## Computed formation energy, density and mean nearest-neighbour distance of crystals that contain nitrogen

For 18 crystals that contain nitrogen, the formation energy, density and mean nearest-neighbour distance were computed at the MACE-MPA-0 level with MACE. The values are given in the table.

| crystal | formation energy (eV/atom) | density (g/cm³) | mean nearest-neighbour distance (Å) |
|---|---|---|---|
| Si3N4 (P6_3/m) | −1.17 | 3.14 | 1.74 |
| Al6SbN5 (Cm) | −1.03 | 3.58 | 1.94 |
| Y2AlBN4 (Cm) | −1.06 | 4.20 | 1.80 |
| Cu2CN2 (I4/mmm) | 0.32 | 4.51 | 1.59 |
| YAl2N3 (Immm) | −1.15 | 4.72 | 2.08 |
| YAl2GaN4 (I4/mmm) | −0.80 | 5.13 | 2.05 |
| Ti6CN5 (C2/m) | −1.66 | 5.34 | 2.11 |
| Y2ScGaN4 (Cm) | −1.27 | 5.54 | 2.18 |
| ZnGeN2 (P2_1/c) | −0.19 | 5.54 | 1.91 |
| YAlGaN3 (Imm2) | −0.84 | 5.61 | 2.10 |
| VZn4N4 (P-43m) | −0.04 | 5.73 | 2.00 |
| Sc2Ga3InN6 (Pm) | −0.59 | 6.33 | 2.15 |
| HfGe2N4 (P2_1/m) | −0.54 | 6.54 | 1.88 |
| LaInN2 (P4/mmm) | −0.43 | 7.23 | 2.53 |
| NbCrCN (P3m1) | −0.36 | 7.32 | 2.08 |
| HfTi2Nb3N6 (C2/m) | −1.40 | 8.26 | 2.13 |
| HfNb4N5 (I4/mmm) | −1.16 | 9.20 | 2.22 |
| Hf2TaN (Cmmm) | −0.71 | 14.14 | 2.18 |

In general, a higher density went together with a larger mean nearest-neighbour distance, although not in every case. The tendency did not hold for HfGe2N4 compared with Ti6CN5: with a higher density (6.54 g/cm³ against 5.34 g/cm³), HfGe2N4 had a smaller mean nearest-neighbour distance, 1.88 Å against 2.11 Å.